Computed values for crystals of space group C2/m: maximum zone-centre phonon frequency without LO shift, bulk modulus and formation energy

Below are the maximum zone-centre phonon frequency without LO shift, bulk modulus and formation energy of 10 crystals of space group C2/m. All values come from calculations with SevenNet-l3i5 in SevenNet 0.13.0.

| crystal | max. phonon at Γ, no LO shift (cm⁻¹) | bulk modulus (GPa) | formation energy (eV/atom) |
|---|---|---|---|
| Hf2SiGeO8 | 778.5 | 222 | -2.718 |
| Sr2HfRuO6 | 778.4 | 167 | -2.583 |
| Lu2Pb2O7 | 712.8 | 86 | -2.029 |
| YSc4AlN6 | 676.9 | 190 | -1.687 |
| Sc5InN6 | 642.0 | 190 | -1.572 |
| Sr2PtSeO6 | 624.2 | 58 | -1.529 |
| Y6ScAlN8 | 586.0 | 163 | -1.581 |
| ScInN2 | 559.3 | 179 | -0.818 |
| Nb2S5 | 426.2 | 21 | -0.650 |
| SrZrNi4P4 | 412.1 | 127 | -0.838 |

There is a general trend in the table. When the formation energy is higher, the maximum zone-centre phonon frequency without LO shift is in most cases lower. Compare Sc5InN6 with Y6ScAlN8: the formation energy is higher for Sc5InN6 (-1.572 eV/atom) than for Y6ScAlN8 (-1.581 eV/atom), while the maximum zone-centre phonon frequency without LO shift of Sc5InN6 (642.0 cm⁻¹) is higher than that of Y6ScAlN8 (586.0 cm⁻¹). This is an exception to the tendency. A mean formation energy of -2.215 eV/atom is found for the 4 crystals that contain oxygen, against -1.191 eV/atom for the remaining ones.